**Results for crystals of three elements: density, minimum direct gap, formation energy and mean nearest-neighbour distance**

Collected below are the density, minimum direct gap, formation energy and mean nearest-neighbour distance of 10 crystals of three elements, obtained from PBEsol calculations carried out with VASP 6.6.1.

| crystal | density (g/cm³) | minimum direct gap (eV) | formation energy (eV/atom) | mean nearest-neighbour distance (Å) |
|---|---|---|---|---|
| Ge3CO8 (C2) | 4.04 | 3.41 | -1.518 | 1.6056 |
| Ge5SnN8 (I-4) | 5.94 | 1.43 | -0.074 | 1.8552 |
| Zn3TeO6 (R3) | 6.46 | 1.20 | -1.352 | 1.9689 |
| LiNbO3 (Pnma) | 4.69 | 2.60 | -2.650 | 1.9817 |
| YAl4N5 (C2/m) | 4.58 | 2.32 | -1.337 | 2.0091 |
| HfTiS4 (Pmmn) | 4.47 | 0.64 | -1.346 | 2.3902 |
| ZnIn2Se4 (I-42m) | 5.44 | 0.80 | -0.558 | 2.5029 |
| CdHgS2 (P3m1) | 6.22 | 0.16 | -0.394 | 2.5344 |
| CdPb3S4 (R-3m) | 7.43 | 0.51 | -0.538 | 2.8642 |
| Cs2NaBr3 (P-3m1) | 3.76 | 3.98 | -1.787 | 3.3308 |

A higher density generally goes along with a smaller minimum direct gap in this table. The tendency is not without exceptions. Thus Ge5SnN8 has a higher density than HfTiS4 (5.94 g/cm³ against 4.47 g/cm³), yet its minimum direct gap is larger: 1.43 eV compared with 0.64 eV. Averaged over the 3 crystals that contain sulfur, the minimum direct gap is 0.44 eV, whereas the others average 2.25 eV.